Values of density, Poisson's ratio and transverse speed of sound are given for 11 crystals that contain silicon. They were obtained from SevenNet-0 calculations run in SevenNet.

\begin{tabular}{lrrrr}
\hline
crystal & structure & density (g/cm³) & Poisson's ratio & transverse speed of sound (km/s) \\
\hline
SiC & zinc blende & 3.17 & 0.26 & 6.13 \\
ZrSi5C6 & P3m1 & 3.69 & 0.34 & 4.42 \\
HfSi5N8 & Pm & 4.39 & 0.36 & 3.79 \\
ZrSiC2 & P6\_3mc & 4.52 & 0.35 & 3.72 \\
Si5Ge3PbC3 & Cm & 5.14 & 0.37 & 2.24 \\
HfTiSi4 & P2/c & 6.20 & 0.33 & 2.92 \\
Lu2SiGeO7 & Pm & 6.57 & 0.27 & 2.96 \\
Hf2SiGeO8 & P-1 & 7.60 & 0.28 & 3.73 \\
Co8Si3Ge5 & R3 & 8.05 & 0.34 & 2.73 \\
HfCu2Si2 & I4/mmm & 8.44 & 0.38 & 2.03 \\
NiIr3Si2Ge2 & Fmm2 & 12.15 & 0.41 & 1.69 \\
\hline
\end{tabular}

Of the crystals listed, NiIr3Si2Ge2 has the highest density (12.15 g/cm³) and SiC the lowest (3.17 g/cm³). A higher density mostly goes with a lower transverse speed of sound in these crystals. An exception is Hf2SiGeO8: its density is higher than that of Si5Ge3PbC3 (7.60 g/cm³ against 5.14 g/cm³), yet its transverse speed of sound is higher (3.73 km/s against 2.24 km/s). For the 4 members that contain carbon, the mean density is 4.13 g/cm³. For all other members it is 7.63 g/cm³.